## Computed band gaps for a set of crystals of space group P3m1 that contain oxygen

This entry collects band gaps for 15 crystals of space group P3m1 that contain oxygen. The values come from WC calculations carried out in Quantum ESPRESSO 7.5. Before these calculations, the structures had been relaxed using PBEsol. The mean atomic mass given for each crystal follows from its formula alone.

```
crystal,mean atomic mass (u),band gap (eV)
Zr2TiPb3O9,66,2.808
SrSnCO,59,0.361
LaYO3,55,3.988
InCuO2,53,0.000
SrZrCO,52,1.531
YInO3,50,1.970
GaCuO2,41,0.000
Zn5CuO6,41,0.000
MgZn5O6,37,0.918
YScO3,36,3.648
MgZn3O4,36,1.086
MgCu3O4,35,0.000
AlCuO2,31,0.000
MgZnO2,30,1.675
Si3SnO8,28,3.260
```

The 3 crystals that contain yttrium have a mean band gap of 3.202 eV. For the remainder the mean is 0.970 eV. The band gap shows no obvious dependence on the mean atomic mass across the table.